Crystals of space group P3m1 that contain sulfur: formation energy, effective hole mass, effective electron mass and lattice parameter a

Listed here are 13 crystals of space group P3m1 that contain sulfur with their formation energy, effective hole mass, effective electron mass and lattice parameter a, calculated with r2SCAN+rVV10 in VASP. These calculations do not show whether all of these crystals can be made. Some exist only on paper.

```
crystal    formation energy (eV/atom)  hole mass (mₑ)  electron mass (mₑ)  a (Å)
ZrHfS4                        -1.8699           0.815                0.72   3.65
Hf3SeS5                       -1.8296           0.329                0.60   3.64
ZrSeS                         -1.7189           0.379                0.62   3.73
HfTiS4                        -1.7090           0.698                1.01   3.53
HfSnSe3S                      -1.0330           0.294                0.41   3.75
W2MoS6                        -1.0033           0.698                0.65   3.18
Ga3InS4                       -0.7734           0.451                0.56   3.64
ScGeBi3S7                     -0.7712           1.520                0.25   3.91
Sn3SeS5                       -0.5663           0.555                0.42   3.68
PtSnS4                        -0.5450           1.223                0.53   3.60
WMoTe2S2                      -0.5385           0.894                0.55   3.35
PtSn3SeS7                     -0.5297           0.590                0.49   3.65
GeBi3SbS7                     -0.3858           0.617                0.25   3.96
```

Where the effective electron mass is larger, the lattice parameter a is usually smaller. Compare ZrHfS4 and WMoTe2S2. The effective electron mass is 0.72 mₑ for ZrHfS4 and 0.55 mₑ for WMoTe2S2. The lattice parameter a of ZrHfS4, 3.65 Å, is nevertheless larger than that of WMoTe2S2, 3.35 Å. A second deviation occurs for ZrSeS and PtSnS4. Although the effective electron mass of ZrSeS is larger (0.62 mₑ against 0.53 mₑ), its lattice parameter a is larger (3.73 Å against 3.60 Å). The lattice parameter a ranges from 3.18 Å for W2MoS6 to 3.96 Å for GeBi3SbS7.